Calculated surface energy, mean nearest-neighbour distance and density of states near the Fermi level for films with (001) faces

The table below lists surface energy, mean nearest-neighbour distance and density of states near the Fermi level for 14 films with (001) faces, calculated with r2SCAN in VASP.

| crystal | crystal structure | film | surface energy (J/m²) | mean nearest-neighbour distance (Å) | DOS within 0.2 eV of the Fermi level (states/eV per atom) |
|---|---|---|---|---|---|
| TaAg(001) | P4/nmm | 12.1 Å | 4.108 | 2.80 | 1.091 |
| ThN(001) | rock salt | 5.1 Å | 1.301 | 2.25 | 1.034 |
| Zr2N(001) | rutile | 4.9 Å | 2.296 | 2.13 | 0.913 |
| TaNb2Al9(001) | Immm | 5.7 Å | 2.154 | 2.70 | 0.576 |
| CoNiB2(001) | P2_1/m | 10.7 Å | 2.415 | 1.92 | 0.477 |
| TiIrSi2(001) | P2_1/m | 18.1 Å | 1.873 | 2.42 | 0.477 |
| MnAl12(001) | Im-3 | 3.7 Å | 1.148 | 2.65 | 0.466 |
| CoNiSi2(001) | P2_1 | 13.3 Å | 1.369 | 2.30 | 0.456 |
| TiSiGe(001) | P2/c | 6.3 Å | 1.563 | 2.47 | 0.449 |
| PtSn4(001) | Ccce | 12.8 Å | 0.628 | 2.71 | 0.434 |
| Cd(001) | I4/mmm | 7.2 Å | 0.872 | 2.97 | 0.418 |
| YSe(001) | rock salt | 5.7 Å | 0.425 | 2.88 | 0.385 |
| MgZn2(001) | C2/c | 9.7 Å | 0.518 | 2.73 | 0.270 |
| YbSi(001) | Cmcm | 9.6 Å | 0.974 | 2.72 | 0.241 |

The density of states near the Fermi level ranges from 0.241 states/eV per atom for YbSi(001) to 1.091 states/eV per atom for TaAg(001). As a tendency, the crystals whose density of states near the Fermi level is higher also show a higher surface energy. One departure from this concerns ThN(001) and CoNiB2(001). Although the density of states near the Fermi level of ThN(001) is higher, at 1.034 states/eV per atom against 0.477 states/eV per atom, its surface energy is lower, at 1.301 J/m² against 2.415 J/m².